### Computed transverse speed of sound, lattice parameter c and elastic constant C12 of selected crystals of space group R3

Listed here are 6 crystals of space group R3 with their transverse speed of sound, lattice parameter c and elastic constant C12. I obtained every value from r2SCAN+rVV10 calculations run in the unnamed plane-wave code.

```
crystal,transverse speed of sound (km/s),c (Å),C12 (GPa)
YSc2AlO6,4.4,14.105,162.7
YScAl2O6,4.6,13.516,159.9
MgZnGe2O6,4.0,13.762,159.6
MgHf2ZnO6,2.9,14.027,157.8
MgZnSn2O6,3.4,14.033,146.7
PbSb2O6,2.4,14.276,36.8
```

I see a general tendency for transverse speed of sound and elastic constant C12 to increase together. YScAl2O6 goes against this. Its transverse speed of sound is higher than that of YSc2AlO6 (4.6 km/s against 4.4 km/s), yet its elastic constant C12 is lower (159.9 GPa against 162.7 GPa). The transverse speed of sound is highest for YScAl2O6 and lowest for PbSb2O6.